The table lists the volume per atom and density of 10 crystals that contain titanium, which we calculate with MACE-MPA-0 in MACE. The mean atomic mass does not come from the calculations. It follows from the formula.

```
crystal              volume per atom (Å³)  density (g/cm³)  mean atomic mass (u)
HfTi5Sn4 (P4/m)                    19.615              7.6                    89
TiGa3 (I4/mmm)                     15.605              6.8                    64
TiCo (P-3m1)                       13.695              6.5                    53
TiNbSi2 (Immm)                     15.191              5.4                    49
Ba2SrTi3O9 (P4/mmm)                12.823              5.6                    43
TiAl3Ni2 (P-3m1)                   13.695              5.0                    41
TiInF4 (P-43m)                     22.302              3.0                    40
Mg2TiSn3O10 (Cm)                   13.016              4.9                    38
TiZn2SiO6 (R3)                      9.659              5.2                    30
NaTiO2 (R-3m)                      10.944              3.9                    26
```

The volume per atom is largest for TiInF4, at 22.302 Å³, and smallest for TiZn2SiO6, at 9.659 Å³. In most cases a higher mean atomic mass comes with a larger volume per atom. A case that does not fit is the comparison of TiCo (mean atomic mass 53 u, volume per atom 13.695 Å³) with TiInF4 (mean atomic mass 40 u, volume per atom 22.302 Å³), where the higher mean atomic mass is accompanied by a smaller volume per atom.